This memo covers 10 crystals that contain hafnium. Their mean nearest-neighbour distance and density come from PBEsol calculations run in VASP 6.6.1 and are given in the table that follows. Note for newcomers: the mean atomic mass column comes from the chemical formula, not from the calculations.

```
crystal                mean atomic mass (u)  mean nearest-neighbour distance (Å)  density (g/cm³)
Hf4SiGeSn2O16 (P-4m2)                 54.50                               1.8617             7.53
HfVCN (I-4m2)                         63.86                               2.1257            10.20
HfSn2O6 (I4/mmm)                      56.88                               2.1920             8.70
Zr2Hf2TiN5 (Immm)                     65.73                               2.2173             9.76
HfC (WC type)                         95.25                               2.3436            12.37
HfP2 (P6/mmm)                         80.15                               2.5237             8.53
HfTiSe4 (Cmmm)                        90.37                               2.5379             6.36
ZrHf3S8 (Pmmm)                        73.60                               2.6112             6.34
ZrHfSi2Se2 (Imma)                     80.64                               2.6579             7.51
HfNbRu2Mo4 (P4/mmm)                  107.17                               2.7162            11.45
```

The mean nearest-neighbour distance spans a range from 1.8617 Å for Hf4SiGeSn2O16 up to 2.7162 Å for HfNbRu2Mo4. The table shows a positive tendency between mean nearest-neighbour distance and mean atomic mass. A larger mean nearest-neighbour distance mostly comes with a higher mean atomic mass. When ZrHf3S8 and HfC are compared, the tendency is reversed: ZrHf3S8 has the larger mean nearest-neighbour distance, 2.6112 Å against 2.3436 Å, yet its mean atomic mass is lower, 73.60 u against 95.25 u.